## Calculated density and volume per atom of crystals that contain indium

For 11 crystals that contain indium, the table gives the density and volume per atom obtained from PBEsol calculations in the unnamed code. Unlike the other columns, the mean atomic mass comes from the formula rather than from the calculations.

| crystal | structure | density (g/cm³) | mean atomic mass (u) | volume per atom (Å³) |
|---|---|---|---|---|
| AlGa3In2Sb6 | P31m | 5.41 | 100 | 30.6 |
| Ga2In3As5 | R3m | 5.49 | 86 | 26.0 |
| In2TeS4 | I4/m | 4.54 | 69 | 25.4 |
| Sr2InPd2 | C2/c | 6.72 | 101 | 24.8 |
| AlInSn4P2 | P-6m2 | 6.03 | 85 | 23.3 |
| Ga3InAs2P2 | Pm | 4.92 | 67 | 22.6 |
| LiIn2Ag | P4/mmm | 7.38 | 86 | 19.4 |
| YInCO | P6_3mc | 6.25 | 58 | 15.4 |
| Ga2InN3 | Cm | 6.48 | 49 | 12.7 |
| Lu4AlGaIn4N10 | Pm | 9.61 | 70 | 12.1 |
| LuGa4In3O12 | R3 | 7.08 | 50 | 11.6 |

- Of all entries, AlGa3In2Sb6 shows the largest volume per atom and LuGa4In3O12 the smallest, with 30.6 Å³ and 11.6 Å³ respectively.
- The volume per atom and the density tend to move in opposite directions: crystals with a larger volume per atom mostly show a lower density.
- Compare AlGa3In2Sb6 and In2TeS4. Although the volume per atom of AlGa3In2Sb6 is larger (30.6 Å³ against 25.4 Å³), its density (5.41 g/cm³) is higher than the 4.54 g/cm³ of In2TeS4.
- Heavier atoms explain the result. With a mean atomic mass of 100 u against 69 u for In2TeS4, AlGa3In2Sb6 is denser even though each atom takes up more room.
- Likewise, Ga2In3As5 has a larger volume per atom than Ga3InAs2P2 (26.0 Å³ and 22.6 Å³, respectively), but the density of Ga2In3As5 is higher, at 5.49 g/cm³ against 4.92 g/cm³.
- In spite of the larger volume per atom of Ga2In3As5, its atoms weigh 86 u on average against 67 u for Ga3InAs2P2, and this makes Ga2In3As5 the denser crystal.